## Crystals that contain selenium and their effective hole mass and effective electron mass

Here we collect the effective hole mass and effective electron mass of 11 crystals that contain selenium. The values come from calculations with LDA, run in FLEUR. All structures were first relaxed with rev-vdW-DF2. The calculations here used those structures. Unlike the other columns, the mean atomic mass is not computed. It is fixed by the formula.

```json
[
  {"crystal": "Ge3SnSe2S2", "structure": "Pm", "mean atomic mass (u)": 69.83, "hole mass (mₑ)": 0.399, "electron mass (mₑ)": 0.226},
  {"crystal": "Ge4Se3S", "structure": "Pm", "mean atomic mass (u)": 69.94, "hole mass (mₑ)": 0.566, "electron mass (mₑ)": 0.236},
  {"crystal": "HfSn2SeS5", "structure": "P3m1", "mean atomic mass (u)": 72.80, "hole mass (mₑ)": 0.543, "electron mass (mₑ)": 0.460},
  {"crystal": "Ge3SnSe4", "structure": "Pm", "mean atomic mass (u)": 81.56, "hole mass (mₑ)": 0.355, "electron mass (mₑ)": 0.215},
  {"crystal": "MoSe2", "structure": "P6_3/mmc", "mean atomic mass (u)": 84.63, "hole mass (mₑ)": 0.974, "electron mass (mₑ)": 0.551},
  {"crystal": "WMoSe3S", "structure": "P3m1", "mean atomic mass (u)": 91.46, "hole mass (mₑ)": 0.926, "electron mass (mₑ)": 0.524},
  {"crystal": "Sn4TeSeS2", "structure": "Pm", "mean atomic mass (u)": 93.19, "hole mass (mₑ)": 0.815, "electron mass (mₑ)": 0.226},
  {"crystal": "MoTeSe", "structure": "P6_3mc", "mean atomic mass (u)": 100.84, "hole mass (mₑ)": 1.170, "electron mass (mₑ)": 0.530},
  {"crystal": "GeSb2Te2Se2", "structure": "R3m", "mean atomic mass (u)": 104.18, "hole mass (mₑ)": 0.244, "electron mass (mₑ)": 0.133},
  {"crystal": "WMoTe2Se2", "structure": "P-6m2", "mean atomic mass (u)": 115.49, "hole mass (mₑ)": 0.632, "electron mass (mₑ)": 0.689},
  {"crystal": "Pb2SeS", "structure": "Amm2", "mean atomic mass (u)": 131.36, "hole mass (mₑ)": 0.211, "electron mass (mₑ)": 0.145}
]
```

The effective electron mass ranges from 0.133 mₑ for GeSb2Te2Se2 to 0.689 mₑ for WMoTe2Se2. In most cases, a larger effective electron mass comes with a larger effective hole mass. An exception is HfSn2SeS5. Its effective electron mass of 0.460 mₑ is larger than the 0.226 mₑ of Sn4TeSeS2. Its effective hole mass of 0.543 mₑ is smaller than the 0.815 mₑ of Sn4TeSeS2. WMoTe2Se2 and WMoSe3S also break the trend. WMoTe2Se2 has the larger effective electron mass, 0.689 mₑ compared with 0.524 mₑ. But its effective hole mass, 0.632 mₑ, is smaller than the 0.926 mₑ of WMoSe3S. A mean effective electron mass of 0.574 mₑ holds for the 4 crystals that contain molybdenum. The other crystals have a mean effective electron mass of 0.234 mₑ.